# Point defects in crystals that contain phosphorus: maximum gap near the Fermi level and defect formation energy

The table below lists the maximum gap near the Fermi level and defect formation energy of 14 point defects in crystals that contain phosphorus, all calculated with PBEsol in Quantum ESPRESSO 7.5.

| crystal | crystal structure | defect | max. gap near the Fermi level (eV) | defect formation energy (eV) |
|---|---|---|---|---|
| Ga3AsP2 | P-4m2 | Ga vacancy (site 3 of 4), cell of 23 atoms | 1.067 | 4.270 |
| AlGa5P6 | Pm | Ga vacancy (site 4 of 5), cell of 23 atoms | 1.231 | 4.179 |
| LaP3O9 | C222_1 | O vacancy (site 1 of 5), cell of 25 atoms | 4.661 | 4.060 |
| Al3Ga2P5 | Cm | P vacancy (site 4 of 5), cell of 29 atoms | 1.027 | 3.983 |
| CsP2H5O8 | P-1 | O vacancy (site 8 of 8), cell of 31 atoms | 5.800 | 3.278 |
| AlGa2P3 | P3m1 | P-on-Al antisite (site 2 of 2), cell of 36 atoms | 0.270 | 2.826 |
| CdHgPI | Pmm2 | I vacancy, cell of 31 atoms | 0.890 | 2.768 |
| AlGa2As2P | I-4m2 | P-on-Ga antisite, cell of 30 atoms | 0.528 | 2.436 |
| Ga2AsP | R3m | Ga-on-P antisite, cell of 28 atoms | 0.706 | 2.340 |
| K2Be2AsP | P-6m2 | Be vacancy (next to 3 P), cell of 23 atoms | 0.240 | 2.098 |
| GaAlP2 | P-4m2 | H interstitial, cell of 33 atoms | 0.824 | 1.757 |
| AlGaSbP | Pmm2 | P-on-Ga antisite, cell of 32 atoms | 0.221 | 1.662 |
| Li4CdP2 | R-3m | Li-on-Cd antisite, cell of 28 atoms | 0.677 | 0.232 |
| Ga4As3P | P-43m | As-on-P antisite, cell of 32 atoms | 0.709 | 0.145 |

The defect formation energy spans from 0.145 eV for the As-on-P antisite in Ga4As3P to 4.270 eV for the Ga vacancy in Ga3AsP2. As a rule of thumb for this table, the maximum gap near the Fermi level is larger in crystals whose defect formation energy is higher. The tendency does not hold everywhere. Compare the P-on-Al antisite in AlGa2P3 and the H interstitial in GaAlP2: the defect formation energy is 2.826 eV for the P-on-Al antisite in AlGa2P3 and 1.757 eV for the H interstitial in GaAlP2, while the maximum gap near the Fermi level is 0.270 eV for the P-on-Al antisite in AlGa2P3 and 0.824 eV for the H interstitial in GaAlP2, so the maximum gap near the Fermi level of the P-on-Al antisite in AlGa2P3 is smaller. The O vacancy in LaP3O9 and the P vacancy in Al3Ga2P5 have nearly the same defect formation energy (4.060 eV and 3.983 eV) but clearly different maximum gaps near the Fermi level: 4.661 eV and 1.027 eV. Throughout, the defects carry no charge, and the atoms added or removed are exchanged with the pure elements.